### Crystals that contain phosphorus: mean nearest-neighbour distance and band gap

For 8 crystals that contain phosphorus I have computed the mean nearest-neighbour distance and band gap with r2SCAN, using GPAW. The results are collected in the table below.

| crystal | structure | mean nearest-neighbour distance (Å) | band gap (eV) |
|---|---|---|---|
| SiP2C | P2/m | 1.91 | 0.000 |
| AlInAsP | Pmn2_1 | 2.43 | 1.752 |
| Mo3P | I-42m | 2.47 | 0.000 |
| TaNbP2 | Pc | 2.53 | 0.000 |
| AlIn3SbAs2P | Amm2 | 2.53 | 0.407 |
| Al4As3P | Pm-3m | 2.61 | 0.000 |
| Y2CdP2Br2 | R3m | 2.66 | 0.766 |
| Hf3P4 | I-43d | 2.67 | 0.000 |

The band gap gives little indication of the mean nearest-neighbour distance here. The two do not appear to be related in any clear way. Of the crystals in the table, Hf3P4 has the largest mean nearest-neighbour distance, 2.67 Å, and SiP2C the smallest, 1.91 Å.